## Minimum direct gap and mean nearest-neighbour distance for single layers

Set: 8 single layers. Quantities: minimum direct gap and mean nearest-neighbour distance. Source: SCAN calculations in VASP.

\begin{tabular}{lrr}
\hline
crystal & minimum direct gap (eV) & mean nearest-neighbour distance (Å) \\
\hline
SnO2 & 3.9 & 2.0931 \\
InBiTeSe2 & 1.3 & 2.8450 \\
GeSe2 & 1.2 & 2.3817 \\
GaTe & 2.1 & 2.5440 \\
GaS & 3.1 & 2.3313 \\
Sb2Te3 & 0.8 & 2.9114 \\
Bi2Te2Se & 1.3 & 3.0235 \\
CdO & 2.1 & 2.2677 \\
\hline
\end{tabular}

In most cases, where the mean nearest-neighbour distance is larger, the minimum direct gap is smaller. Compare InBiTeSe2 and GeSe2. InBiTeSe2 has the larger mean nearest-neighbour distance, 2.8450 Å against 2.3817 Å. Its minimum direct gap, 1.3 eV, is still larger than the 1.2 eV of GeSe2. Top of the range in minimum direct gap: SnO2, 3.9 eV. Bottom: Sb2Te3, 0.8 eV.